# Crystals that contain bismuth, calculated volume per atom and maximum zone-centre phonon frequency without LO shift

Calculated values (CHGNet 0.3.0+D3(BJ), the chgnet package) of the volume per atom and maximum zone-centre phonon frequency without LO shift are listed for 8 crystals that contain bismuth.

<table>
<tr><th>crystal</th><th>volume per atom (Å³)</th><th>max. phonon at Γ, no LO shift (cm⁻¹)</th></tr>
<tr><td>LiV4BiO12 (P-1)</td><td>11.86</td><td>811.6</td></tr>
<tr><td>Bi2O3 (Fd-3m)</td><td>17.56</td><td>576.4</td></tr>
<tr><td>AgBiS2 (R-3m)</td><td>21.33</td><td>192.3</td></tr>
<tr><td>BiSbTe3 (R3m)</td><td>32.49</td><td>141.0</td></tr>
<tr><td>YNiBi (half-Heusler)</td><td>22.10</td><td>137.8</td></tr>
<tr><td>YPdBi (half-Heusler)</td><td>24.43</td><td>124.2</td></tr>
<tr><td>BiTeBr (Pnma)</td><td>31.96</td><td>116.6</td></tr>
<tr><td>YPtBi (half-Heusler)</td><td>24.75</td><td>116.1</td></tr>
</table>

The highest maximum zone-centre phonon frequency without LO shift belongs to LiV4BiO12, at 811.6 cm⁻¹. The lowest belongs to YPtBi, at 116.1 cm⁻¹. Crystals with a larger volume per atom mostly have a lower maximum zone-centre phonon frequency without LO shift. This does not hold for BiSbTe3 and YPdBi. The volume per atom of BiSbTe3, 32.49 Å³, exceeds the 24.43 Å³ of YPdBi, but the maximum zone-centre phonon frequency without LO shift of BiSbTe3 is higher: 141.0 cm⁻¹ against 124.2 cm⁻¹. Down the group, the maximum zone-centre phonon frequency without LO shift falls throughout: YNiBi 137.8 cm⁻¹, YPdBi 124.2 cm⁻¹, YPtBi 116.1 cm⁻¹.